Elastic constant C12, minimum optical phonon frequency and Poisson's ratio of crystals of space group P-3m1

The table below gives the elastic constant C12, minimum optical phonon frequency and Poisson's ratio for 9 crystals of space group P-3m1. All numbers come from PBE+D3(BJ) calculations run in the unnamed plane-wave code.

```
crystal   C12 (GPa)  min. optical phonon at Γ (cm⁻¹)  Poisson's ratio
TiPtS4         44.5                             46.4           0.2043
Zr3HfSe8       23.2                             60.4           0.2053
HfSeS          22.7                             17.1           0.2078
Hf3Se2S4       22.0                             20.6           0.2089
SnSeS          31.0                             28.1           0.2457
GaInSe2        21.8                             17.7           0.2605
V2Se3S         42.4                             17.4           0.2618
Al2SeS2        32.5                           −111.3           0.2663
WMoO4         174.1                             16.1           0.2681
```

When the Poisson's ratio is higher, the minimum optical phonon frequency is usually lower. The trend does not hold for SnSeS and HfSeS. SnSeS has a Poisson's ratio of 0.2457, while HfSeS has 0.2078. However, SnSeS has a minimum optical phonon frequency of 28.1 cm⁻¹, which is higher than the 17.1 cm⁻¹ of HfSeS. We wrote imaginary phonon frequencies as negative numbers in the table. Any negative value therefore shows an instability. The structure is then not stable in this form.